# Results for crystals that contain nitrogen: elastic constant C12 and density

Here you find 10 crystals that contain nitrogen. For each of them, the elastic constant C12 and density were calculated with SevenNet-0 in SevenNet, and the table shows the results.

| crystal | structure | C12 (GPa) | density (g/cm³) |
|---|---|---|---|
| Zr2HfN3 | P-3m1 | 196 | 9.216 |
| HfV3N4 | P4/mmm | 327 | 8.438 |
| Nb2Cr2CN | P4mm | 273 | 7.726 |
| YAlInN3 | P3m1 | 146 | 6.226 |
| Ti4Cr2CN | P-3m1 | 147 | 5.343 |
| ScAlIn2N4 | P3m1 | 106 | 5.181 |
| Sc3TiN4 | Pm-3m | 131 | 4.505 |
| Sc3AlN4 | Pm-3m | 132 | 4.185 |
| Ca3GeN | Pm-3m | 28 | 3.045 |
| Li2Mg2PN | R3m | 60 | 2.137 |

As a tendency, a crystal with a higher density also has a higher elastic constant C12. Not every pair fits. Take ScAlIn2N4 (density 5.181 g/cm³, elastic constant C12 106 GPa) and Sc3AlN4 (density 4.185 g/cm³, elastic constant C12 132 GPa): ScAlIn2N4 has the higher density, yet its elastic constant C12 is lower. Of all crystals in the table, Zr2HfN3 has the highest density (9.216 g/cm³), and Li2Mg2PN has the lowest density (2.137 g/cm³).